This update covers 8 films with (010) faces, with the density of states near the Fermi level and work function of each calculated with PBE in GPAW with local orbitals. For the geometry, we relied on structures relaxed earlier with PBEsol.

```
crystal        crystal structure                     film  DOS within 0.2 eV of the Fermi level (states/eV per atom)  work function (eV)
AuPdSn8(010)                   –  12 Å, Sn at the surface                                                      0.450                4.02
TaW(010)                       –   9 Å, Ta at the surface                                                      0.788                4.78
TaNbW2(010)                    –   9 Å, Nb at the surface                                                      0.763                4.64
Li3Ga2Pd(010)                  –   9 Å, Pd at the surface                                                      0.486                4.30
TiSi(010)                   Cmmm                   10.3 Å                                                      0.695                3.63
SrPb(010)                   Cmcm                   12.2 Å                                                      0.410                2.33
TiTaW2(010)                    –   9 Å, Ti at the surface                                                      1.284                4.56
WMo(010)                    Cmmm                   11.1 Å                                                      0.727                4.62
```

TaW(010) comes out on top for work function with 4.78 eV, while SrPb(010) sits at the bottom with 2.33 eV. On the whole, the density of states near the Fermi level follows the work function upward, although some crystals may not fit the trend. TaNbW2(010) and TiTaW2(010) go against this. The work function of TaNbW2(010) is larger (4.64 eV versus 4.56 eV), but its density of states near the Fermi level, 0.763 states/eV per atom, is lower than the 1.284 states/eV per atom of TiTaW2(010). For the 4 crystals that contain tungsten, the work function comes to 4.65 eV on average, against 3.57 eV for the remaining ones.